## Calculated density, volume per atom and density of states near the Fermi level of crystals of space group P-6m2

For 16 crystals of space group P-6m2, the density, volume per atom and density of states near the Fermi level were computed with LAK, using VASP. The results are given in the table. No calculation was needed for the mean atomic mass, since it follows from the formula.

| crystal | mean atomic mass (u) | density (g/cm³) | volume per atom (Å³) | DOS within 0.2 eV of the Fermi level (states/eV per atom) |
|---|---|---|---|---|
| KGeAsCl2 | 52 | 2.92 | 29.257 | 1.055 |
| Ru3Si2 | 72 | 7.94 | 15.032 | 0.895 |
| NdAuIrSi3 | 103 | 9.64 | 17.728 | 0.880 |
| V2SiAs2S2 | 49 | 4.48 | 18.227 | 0.605 |
| VMoN2 | 44 | 7.56 | 9.600 | 0.565 |
| W4MoN5 | 90 | 14.44 | 10.364 | 0.529 |
| SrIr2PbO6 | 78 | 9.19 | 14.011 | 0.462 |
| Zr5C2N3 | 52 | 6.59 | 13.157 | 0.447 |
| WMoN2 | 77 | 12.45 | 10.267 | 0.437 |
| V2SiP2S2 | 37 | 3.63 | 16.710 | 0.432 |
| Ti4AlSiC2 | 34 | 4.13 | 13.608 | 0.377 |
| Ti4AlGeC2 | 39 | 4.71 | 13.889 | 0.375 |
| Ti4AlGaC2 | 39 | 4.60 | 14.085 | 0.329 |
| ZrTiN2 | 42 | 6.24 | 11.109 | 0.296 |
| ZrHfN2 | 74 | 10.22 | 12.095 | 0.257 |
| HfMoN2 | 76 | 11.21 | 11.200 | 0.215 |

Crystals with a higher mean atomic mass mostly have a higher density as well, though this is a tendency and not a strict rule. The trend does not hold for KGeAsCl2 and Ti4AlGeC2. The mean atomic mass is 52 u for KGeAsCl2 and 39 u for Ti4AlGeC2, while the density is 2.92 g/cm³ and 4.71 g/cm³ respectively, so the density of KGeAsCl2 is lower. The heavier atoms of KGeAsCl2 would by themselves raise its density. What makes KGeAsCl2 less dense than Ti4AlGeC2 is the space each atom occupies: 29.257 Å³ in KGeAsCl2, against 13.889 Å³ in Ti4AlGeC2. The same kind of deviation appears when NdAuIrSi3 is compared with WMoN2. The mean atomic mass is higher for NdAuIrSi3 than for WMoN2, at 103 u and 77 u respectively, whereas the density is lower for NdAuIrSi3 than for WMoN2, at 9.64 g/cm³ against 12.45 g/cm³. Even though its atoms are heavier, NdAuIrSi3 ends up less dense than WMoN2. The reason is that each atom in NdAuIrSi3 takes up more room, 17.728 Å³ compared with 10.267 Å³. The density ranges from 2.92 g/cm³ for KGeAsCl2 to 14.44 g/cm³ for W4MoN5. These results do not establish that every crystal listed can be made. Some exist only as computed structures.